## Crystals of two elements: bulk modulus and density

Calculations with SevenNet-0 in SevenNet 0.13.0 supply the bulk modulus and density of 10 crystals of two elements, which the following table sets side by side.

```
crystal             bulk modulus (GPa)  density (g/cm³)
ScP (rock salt)                  91.88            3.346
ZnAl3 (P6_3/mmc)                 64.49            3.719
BeS (wurtzite)                   95.93            2.355
CoPt7 (Fm-3m)                   235.56           19.363
LuIr (CsCl type)                151.05           16.144
Co13Rh3 (Cmm2)                  211.66            9.791
TaAs (I4_1md)                   161.38           12.011
YbPd5 (P6/mmm)                  123.05           10.700
SiGe7 (P-43m)                    50.65            4.806
ScIn3 (Cu3Au type)               60.85            6.906
```

Where the density is higher, the bulk modulus tends to be higher too. The trend does not hold for SiGe7 and BeS. The density of SiGe7 (4.806 g/cm³) exceeds that of BeS (2.355 g/cm³), while the bulk modulus of SiGe7 (50.65 GPa) is lower than the 95.93 GPa of BeS. The bulk modulus ranges from 50.65 GPa for SiGe7 up to 235.56 GPa for CoPt7.